### Crystals of space group R3c: maximum atomic spin moments

For 9 crystals of space group R3c, the table gives the maximum atomic spin moments obtained from r2SCAN calculations in the unnamed code. From the formula alone follows the mean atomic mass, which is therefore not a calculated quantity.

```
crystal  max. spin moment of an atom (μB)  mean atomic mass (u)
TiNiO3                               1.62                 30.91
CrBiO3                               2.51                 61.79
ScCrO3                               2.49                 28.99
TiVO3                                1.90                 29.36
VCrO3                                2.31                 30.19
TiCrO3                               2.52                 29.57
MgRuO3                               1.15                 34.67
TiMnO3                               4.10                 30.16
VFeO3                                3.70                 30.96
```

Of all entries, TiMnO3 shows the largest maximum atomic spin moment and MgRuO3 the smallest, with 4.10 μB and 1.15 μB respectively. Between the mean atomic mass and the maximum atomic spin moment, no clear relation can be seen in these results. Although the mean atomic mass of TiCrO3 (29.57 u) is close to that of TiMnO3 (30.16 u), the maximum atomic spin moments are clearly apart, 2.52 μB and 4.10 μB.